Computed surface energy, electron affinity, mean nearest-neighbour distance and band gap of films that contain hafnium

The table lists the surface energy, electron affinity, mean nearest-neighbour distance and band gap of 6 films that contain hafnium, all calculated with r2SCAN+rVV10 in the unnamed code.

```
crystal,crystal structure,film,surface energy (J/m²),electron affinity (eV),mean nearest-neighbour distance (Å),band gap (eV)
ThHfSi2O8(100),I-4m2,3.4 Å,1.17,3.1,1.71,4.2
HfTiO4(100),C2/m,5.1 Å,1.32,3.0,1.94,3.2
HfSnO4(010),Cmmm,6.9 Å,1.36,4.6,1.99,3.3
HfO2(110),P4_2/mnm,10.4 Å,1.57,4.0,2.01,3.2
HfGeO4(101),I4_1/a,8.8 Å,2.06,2.5,1.81,4.0
HfNiGe(110),half-Heusler,8.2 Å,2.63,4.1,2.44,0.2
```

The electron affinity and the mean nearest-neighbour distance broadly go together: crystals whose electron affinity is larger mostly have a larger mean nearest-neighbour distance. ThHfSi2O8(100) and HfTiO4(100) do not fit the pattern. With 3.1 eV, ThHfSi2O8(100) has a larger electron affinity than HfTiO4(100) with 3.0 eV, yet the mean nearest-neighbour distance of ThHfSi2O8(100) (1.71 Å) is smaller than that of HfTiO4(100) (1.94 Å). The electron affinity ranges from 2.5 eV for HfGeO4(101) to 4.6 eV for HfSnO4(010).